The table lists gap between filled and empty levels and maximum atomic spin moment for 6 point defects in crystals that contain iodine, calculated with PBEsol in GPAW. The calculations start from structures that had previously been relaxed with r2SCAN.

| crystal | crystal structure | defect | gap between filled and empty levels (eV) | max. spin moment of an atom (μB) |
|---|---|---|---|---|
| NaAlI4 | Pnma | Mg-doped, cell of 24 atoms | 0.3 | 0.19 |
| MnSbSe2I | C2/m | 16.7% Sn | 0.0 | 4.23 |
| Ca2AsI | P3m1 | 11.1% Sn | 0.1 | 0.19 |
| NbS2I2 | – | 8.33% Te, sheet | 0.3 | 0.28 |
| Sr2H3I | P-3m1 | I vacancy, cell of 23 atoms | 0.0 | 0.01 |
| ZnI2O6 | P2_1 | 12.5% Si | 0.2 | 0.14 |

In this table, gap between filled and empty levels and maximum atomic spin moment show no clear relation to each other.